## Calculated Young's modulus, effective hole mass and Poisson's ratio for crystals of three elements

This table covers 8 crystals of three elements. The columns give Young's modulus, effective hole mass and Poisson's ratio, calculated with AM05 using SIESTA.

| crystal | structure | Young's modulus (GPa) | hole mass (mₑ) | Poisson's ratio |
|---|---|---|---|---|
| Hg3PbS4 | P-43m | 31 | 1.32 | 0.415 |
| Zn2SeS | P-4m2 | 75 | 0.32 | 0.340 |
| Cd3SeS2 | Imm2 | 47 | 0.26 | 0.373 |
| TiSnO3 | P4mm | 97 | 0.47 | 0.269 |
| MgHgS2 | R3m | 45 | 0.30 | 0.362 |
| MgCdO2 | P3m1 | 80 | 0.63 | 0.373 |
| ZnCd3Se4 | P-43m | 47 | 0.20 | 0.365 |
| MgZnO2 | P3m1 | 113 | 0.85 | 0.353 |

For the effective hole mass, ZnCd3Se4 marks the low end of the table and Hg3PbS4 the high end. Between the effective hole mass and the Young's modulus, this table shows no clear connection.